## Calculated minimum direct gap, layer spacing and energy above the bulk of sheets that contain cadmium

Using r2SCAN+D3(BJ) in VASP, we obtain the minimum direct gap, layer spacing and energy above the bulk of 12 sheets that contain cadmium. The table below lists the results.

| crystal | form | minimum direct gap (eV) | layer spacing (Å) | energy above the bulk (J/m²) |
|---|---|---|---|---|
| Cd2I3Cl | 2 layers | 2.5 | 6.89 | 0.177 |
| CdI2 | 3 layers | 2.9 | 6.95 | 0.193 |
| Cd3Br4Cl2 | 2 layers | 3.9 | 6.25 | 0.196 |
| MgCd2Cl6 | 2 layers | 4.7 | 5.90 | 0.199 |
| CdBr2 | 3 layers | 3.6 | 6.34 | 0.204 |
| CdCl2 | 5 layers | 4.3 | 5.86 | 0.206 |
| ZnCdBr2Cl2 | 2 layers | 4.1 | 6.12 | 0.208 |
| Zn3CdCl8 | 2 layers | 4.9 | 5.89 | 0.216 |
| CdPbTe2 | 2 layers | 1.1 | 8.61 | 0.265 |
| CdPSe3 | 2 layers | 2.1 | 6.77 | 0.289 |
| CdSnS2 | 2 layers | 0.8 | 7.73 | 0.341 |
| CdH2O2 | 3 layers | 2.5 | 4.59 | 0.613 |

In most cases, a crystal with a larger minimum direct gap has a smaller layer spacing. An exception is ZnCdBr2Cl2: its minimum direct gap of 4.1 eV is larger than that of CdH2O2 (2.5 eV), while its layer spacing of 6.12 Å is larger than that of CdH2O2 (4.59 Å).